## Results for crystals of space group Pmm2 that contain aluminium: band gap, density and volume per atom

In the table, calculated values of the band gap, density and volume per atom are given for 10 crystals of space group Pmm2 that contain aluminium. The calculations were performed with VASP 6.6.1 at the r2SCAN level.

\begin{tabular}{lrrr}
\hline
crystal & band gap (eV) & density (g/cm³) & volume per atom (Å³) \\
\hline
TiAlCu6 & 0.0 & 7.667 & 12.3 \\
LiZr2AlO6 & 2.8 & 4.043 & 12.8 \\
AlGa3P3N & 1.0 & 4.069 & 17.5 \\
Al4As2PN & 1.2 & 3.425 & 18.3 \\
AlGa3As3N & 0.3 & 5.151 & 19.1 \\
ZrHf2Al & 0.0 & 9.453 & 20.9 \\
Al2InP3 & 1.8 & 3.283 & 22.1 \\
Al3InAsP3 & 1.7 & 3.389 & 22.3 \\
AlGa3Sb3N & 0.0 & 5.508 & 23.2 \\
Al3InSb2P2 & 0.8 & 4.014 & 25.9 \\
\hline
\end{tabular}

The band gap and the density are found to change in opposite directions in most cases. A departure from this tendency is seen for LiZr2AlO6 and Al4As2PN. Although the band gap of LiZr2AlO6 (2.8 eV) is larger than that of Al4As2PN (1.2 eV), its density is higher, at 4.043 g/cm³ against 3.425 g/cm³.

Descending one group in the series AlGa3P3N 4.069 g/cm³, AlGa3As3N 5.151 g/cm³, AlGa3Sb3N 5.508 g/cm³, with all other elements unchanged, leads to a higher density at each step. Of all entries, ZrHf2Al has the highest density and Al2InP3 the lowest, with 9.453 g/cm³ and 3.283 g/cm³ respectively. The 5 crystals that contain phosphorus have a mean density of 3.636 g/cm³, while the mean for the others is 6.364 g/cm³.